The table gives the outward shift of the neighbours, defect formation energy and maximum shift of a host atom calculated for 10 point defects in crystals that contain boron. The calculations were performed with SevenNet at the SevenNet-l3i5 level.

```
crystal    crystal structure                                             defect  mean outward shift of neighbours (Å)  defect formation energy (eV)  max. shift of a host atom (Å)
B6PN5                     R3                  B-on-P antisite, cell of 48 atoms                                −0.129                         −0.77                           0.13
Ni2B                  I4/mcm                        B vacancy, cell of 23 atoms                                 0.002                          1.06                           0.05
HfB2                  P6/mmm                       Hf vacancy, cell of 23 atoms                                −0.002                          1.11                           0.02
B3AsP2                  Pmm2   As-on-B antisite (site 3 of 4), cell of 24 atoms                                 0.321                          1.46                           0.36
Al3BAs2P2               P3m1  P-on-Al antisite (next to 4 As), cell of 32 atoms                                −0.011                          1.51                           0.07
MgScB4                  Pmmm          B vacancy (site 1 of 2), cell of 23 atoms                                 0.164                          2.45                           0.18
La4B2N5                 C2/m                        B vacancy, cell of 32 atoms                                 0.298                          2.61                           0.43
Al3GaB2N6                 Cm          B vacancy (site 2 of 2), cell of 35 atoms                                 0.336                          5.65                           0.45
B6P                     R-3m                        P vacancy, cell of 27 atoms                                 0.037                          5.96                           0.05
CsRbB2C14               Imm2                        B vacancy, cell of 35 atoms                                 0.011                          6.14                           0.07
```

On the whole, crystals with a larger maximum shift of a host atom are found to have a larger outward shift of the neighbours. This tendency does not hold for the B-on-P antisite in B6PN5 and the P vacancy in B6P. Although the B-on-P antisite in B6PN5 has the larger maximum shift of a host atom of the two (0.13 Å against 0.05 Å), its outward shift of the neighbours, −0.129 Å, is smaller than that of the P vacancy in B6P, 0.037 Å. The trend is not followed by the P-on-Al antisite in Al3BAs2P2 and the B vacancy in Ni2B either. With 0.07 Å, the P-on-Al antisite in Al3BAs2P2 has the larger maximum shift of a host atom of the two (compared with 0.05 Å for the B vacancy in Ni2B), but its outward shift of the neighbours of −0.011 Å is smaller than that of the B vacancy in Ni2B, 0.002 Å.